# Calculated mean nearest-neighbour distance and density of crystals of space group R-3m that contain iridium

We calculated the mean nearest-neighbour distance and density of 6 crystals of space group R-3m that contain iridium. The method was SevenNet-0, and the program was SevenNet 0.13.0. The results are in the table.

```
crystal     mean nearest-neighbour distance (Å)  density (g/cm³)
Ca2Ir3O8                                   2.08              7.5
CoIrRu2Si8                                 2.37              6.5
LiCoIrSi                                   2.41             10.3
Co3Ir2                                     2.50             15.0
Co3Ir                                      2.52             12.6
Sc4Al2CuIr                                 2.83              5.5
```

The mean nearest-neighbour distance was largest for Sc4Al2CuIr (2.83 Å) and smallest for Ca2Ir3O8 (2.08 Å). No clear pattern connected mean nearest-neighbour distance with density among these crystals.